Calculated maximum atomic spin moments for crystals of space group C2/m

For 15 crystals of space group C2/m, maximum atomic spin moments were calculated with PBEsol, using GPAW 26.7.0. The table gives the results. Mean atomic mass is a property of the formula, not a result of these runs.

```
crystal     max. spin moment of an atom (μB)  mean atomic mass (u)
MnFeO2                                   4.1                  35.7
Mn2ZnS3                                  3.9                  45.2
FeCuO2                                   3.5                  37.8
Mg2Mn3O8                                 2.7                  26.3
Fe3Pd                                    2.7                  68.5
Fe5Ni                                    2.5                  56.3
Fe2Co3                                   2.4                  57.7
SrZrFe4Ge4                               1.9                  69.3
Co5Rh                                    1.8                  66.3
Co2Rh                                    1.7                  73.6
Co3Ni2                                   1.7                  58.8
Co5Cu                                    1.6                  59.7
Ni2Cu2Ru                                 0.9                  69.1
Sr2TaRuO6                                0.7                  55.3
Ni2Pt3Ru                                 0.6                 133.9
```

Sorting by mean atomic mass brings out an inverse trend. A higher mean atomic mass generally means a smaller maximum atomic spin moment. Fe3Pd and Sr2TaRuO6 go against this. Fe3Pd has the higher mean atomic mass (68.5 u against 55.3 u), yet its maximum atomic spin moment is larger: 2.7 μB against 0.7 μB. Mean maximum atomic spin moment: 0.7 μB for the 3 crystals that contain ruthenium, 2.5 μB for the others. Similar mean atomic mass does not mean similar maximum atomic spin moment. For Fe3Pd and Ni2Cu2Ru, the mean atomic mass is 68.5 u and 69.1 u, the maximum atomic spin moment 2.7 μB and 0.9 μB.